The table below lists the band gap and elastic constant C12 of 6 crystals of space group P-43m that contain tin, all calculated with LDA in CP2K.

```
crystal	band gap (eV)	C12 (GPa)
Ge7Sn	0.00	43.1
SnC7	1.70	158.4
Sn5C3	0.00	71.7
Si7Sn	0.22	58.2
Si3SnC4	1.70	129.3
Ge3Sn5	0.00	36.2
```

SnC7 stands out with the highest elastic constant C12 in the table (158.4 GPa), and Ge3Sn5 has the lowest elastic constant C12 (36.2 GPa). As a rule, though not without exceptions, a crystal with a higher elastic constant C12 in this table also has a larger band gap.

Not every crystal fits, though. Sn5C3 has an elastic constant C12 of 71.7 GPa against 58.2 GPa for Si7Sn, but its band gap, at 0.00 eV, is smaller than the 0.22 eV of Si7Sn. The mean elastic constant C12 is 119.8 GPa among the 3 crystals that contain carbon and 45.8 GPa among the rest. Measured band gaps are usually larger than those calculated with LDA.